**Films with (001) faces: surface energy and mean nearest-neighbour distance**

The values below are calculated with PET-OMat-S in UPET 0.3.1 and cover the surface energy and mean nearest-neighbour distance of 7 films with (001) faces.

| crystal | crystal structure | film | surface energy (J/m²) | mean nearest-neighbour distance (Å) |
|---|---|---|---|---|
| GeTe(001) | P4/nmm | 4.4 Å | 0.126 | 2.7808 |
| PdSn4(001) | Ccce | 9.8 Å | 0.563 | 2.7207 |
| PdSe2(001) | Pa-3 | 9.4 Å | 0.203 | 2.4718 |
| NiB(001) | Cmcm | 7.4 Å | 2.425 | 1.9400 |
| Co2SiGe(001) | P2_1 | 13.6 Å | 1.729 | 2.3050 |
| MgS(001) | rock salt | 7.8 Å | 0.399 | 2.5634 |
| CoWP(001) | Pnma | 6.7 Å | 2.358 | 2.2661 |

- Crystals with a higher surface energy tend to have a smaller mean nearest-neighbour distance, although the trend is not strict.
- PdSn4(001) departs from this trend: its surface energy is higher than that of PdSe2(001) (0.563 J/m² against 0.203 J/m²), yet its mean nearest-neighbour distance is larger (2.7207 Å against 2.4718 Å).
- NiB(001) has the highest surface energy in the table (2.425 J/m²), and GeTe(001) has the lowest surface energy (0.126 J/m²).